For 11 crystals of space group Amm2 I calculated the mean nearest-neighbour distance, longitudinal speed of sound and Debye temperature with PET-MAD-S 1.6, using UPET 0.3.1. The results are in the table.

| crystal | mean nearest-neighbour distance (Å) | longitudinal speed of sound (km/s) | elastic Debye temperature (K) |
|---|---|---|---|
| TiPN3 | 1.701 | 9.453 | 709.69 |
| Hf3Nb5C8 | 2.245 | 7.193 | 627.15 |
| Ta2Nb3C2N3 | 2.233 | 6.871 | 608.18 |
| ZrTi2NbSi8 | 2.508 | 7.370 | 592.49 |
| ZrPN3 | 1.736 | 8.495 | 586.59 |
| ZrTi2WSi8 | 2.499 | 6.697 | 524.26 |
| WMoSO3 | 2.037 | 6.349 | 485.70 |
| Hf3Ti3Si4 | 2.563 | 5.561 | 433.95 |
| VAlPb2O6 | 1.944 | 4.730 | 382.15 |
| Al2Ga2SbAs3 | 2.486 | 4.926 | 320.48 |
| Sc4Zr2VTe2 | 2.871 | 4.668 | 306.49 |

Of all entries, TiPN3 comes out with the highest Debye temperature (709.69 K). The lowest Debye temperature is that of Sc4Zr2VTe2, at 306.49 K. On the whole, the Debye temperature is higher where the longitudinal speed of sound is higher. One pair that does not fit is ZrPN3 (longitudinal speed of sound 8.495 km/s, Debye temperature 586.59 K) and Hf3Nb5C8 (longitudinal speed of sound 7.193 km/s, Debye temperature 627.15 K). The longitudinal speed of sound of ZrPN3 is higher, and still its Debye temperature is lower. The 3 crystals that contain nitrogen have a mean Debye temperature of 634.82 K, the others one of 459.08 K.